Calculated values of distance to the site's neighbours, change in volume per atom and density of states near the Fermi level are reported here for 8 point defects in crystals that contain titanium. They were obtained with GPAW at the PBEsol level.

\begin{tabular}{lrrrrr}
\hline
crystal & crystal structure & defect & mean distance to neighbours (Å) & change in volume (\%) & DOS within 0.4 eV of the Fermi level (states/eV per atom) \\
\hline
TiNbCo4 & F-43m & Hf-doped, cell of 24 atoms & 2.806 & 0.8 & 1.4 \\
TiTaW2 & P2/m & 25\% Bi & 3.011 & 5.9 & 0.8 \\
Ti2Cu & I4/mmm & 20\% Au & 2.803 & 2.6 & 0.8 \\
Ti5Si3 & P6\_3/mcm & 16.7\% Ge & 2.718 & 0.7 & 0.7 \\
TiWGe2 & Pmm2 & 6.25\% Ga & 2.803 & 0.0 & 0.5 \\
Ti2SeS & Imm2 & 25\% Te & 2.623 & 3.3 & 0.4 \\
Zr4HfTi2N7 & Cm & 14.3\% C & 2.224 & 1.1 & 0.3 \\
TiSi2 & Cmcm & 25\% Ga & 2.770 & 3.2 & 0.3 \\
\hline
\end{tabular}

The distance to the site's neighbours and the density of states near the Fermi level are positively correlated in this set, in that a larger distance to the site's neighbours usually goes together with a higher density of states near the Fermi level. A comparison of TiSi2 with 25% Ga and Ti2SeS with 25% Te runs against this tendency. TiSi2 with 25% Ga has the larger distance to the site's neighbours of the two (2.770 Å against 2.623 Å), while its density of states near the Fermi level (0.3 states/eV per atom) is lower than that of Ti2SeS with 25% Te (0.4 states/eV per atom).